# Values of electron affinity, mean nearest-neighbour distance, minimum direct gap and surface energy in films with (110) faces

Calculations with r2SCAN in the unnamed code supplied the electron affinity, mean nearest-neighbour distance, minimum direct gap and surface energy of the 11 films with (110) faces shown in the table.

```
crystal        crystal structure    film  electron affinity (eV)  mean nearest-neighbour distance (Å)  minimum direct gap (eV)  surface energy (J/m²)
AlGaInP3(110)             C222_1  10.6 Å                   4.244                               2.3710                      1.3                    1.4
LaSO(110)                   Cmce  10.7 Å                   1.634                               2.2203                      2.3                    1.0
LiF(110)               rock salt  12.9 Å                   0.605                               1.9408                      7.0                    0.9
ZnCdO2(110)               P4/mmm   4.5 Å                   4.324                               2.1351                      2.1                    0.6
SrF2(110)               fluorite   8.2 Å                   0.552                               2.4326                      6.4                    0.6
Ga2GeTe(110)               I-42d  12.6 Å                   3.989                               2.5041                      1.0                    0.6
InAs(110)            zinc blende  13.1 Å                   4.219                               2.6278                      0.9                    0.6
GaSb(110)            zinc blende  17.1 Å                   3.984                               2.6450                      0.8                    0.6
ZrGeTe4(110)              Cmc2_1   3.9 Å                   3.760                               2.6838                      1.5                    0.4
KCl(110)               rock salt   6.8 Å                   1.015                               3.0941                      4.9                    0.3
Li2ClF(110)               P4/mmm  16.5 Å                   0.782                               2.0975                      7.1                   -0.3
```

The minimum direct gap is largest for Li2ClF(110), with 7.1 eV, and smallest for GaSb(110), with 0.8 eV. As the electron affinity increases, the minimum direct gap tends to decrease. One departure from the trend concerns ZnCdO2(110) and GaSb(110). The electron affinity is 4.324 eV for ZnCdO2(110) and 3.984 eV for GaSb(110), while the minimum direct gap is 2.1 eV and 0.8 eV respectively, so the minimum direct gap of ZnCdO2(110) is larger.